# Minimum direct gap and effective electron mass across crystals of space group P-3m1

For 9 crystals of space group P-3m1 I calculated the minimum direct gap and effective electron mass with r2SCAN, using VASP 6.6.1, and collected the results in the table below. The mean atomic mass column needs no calculation at all, since the formula fixes it.

| crystal | minimum direct gap (eV) | electron mass (mₑ) | mean atomic mass (u) |
|---|---|---|---|
| Sc2InN3 | 2.49 | 0.5 | 41.13 |
| Rb2PdC2 | 1.69 | 0.4 | 60.28 |
| CaZn2P2 | 1.44 | 0.3 | 46.56 |
| Ba2CaHf3O9 | 4.41 | 0.5 | 66.28 |
| Hf2N2O | 2.56 | 0.5 | 80.20 |
| Sc2GaN3 | 2.38 | 0.4 | 33.61 |
| Sc2AlN3 | 2.28 | 0.3 | 26.49 |
| K3NaCr2O8 | 3.10 | 5.2 | 26.59 |
| Sc2BN3 | 2.02 | 0.4 | 23.79 |

In this set, Ba2CaHf3O9 has the largest minimum direct gap, 4.41 eV, and CaZn2P2 the smallest, 1.44 eV. On the whole, minimum direct gap and effective electron mass rise together here. Where the minimum direct gap is larger, the effective electron mass is usually larger as well. For Sc2AlN3 and Rb2PdC2, the minimum direct gap is 2.28 eV and 1.69 eV, and the effective electron mass is 0.3 mₑ and 0.4 mₑ. Here the crystal with the larger minimum direct gap has the smaller effective electron mass, against the tendency. Averaged over the 3 crystals that contain oxygen, the minimum direct gap comes to 3.36 eV, compared with 2.05 eV for the remaining ones. A clean example is Sc2BN3 2.02 eV, Sc2AlN3 2.28 eV, Sc2GaN3 2.38 eV, Sc2InN3 2.49 eV: one element runs down its group and the minimum direct gap increases steadily.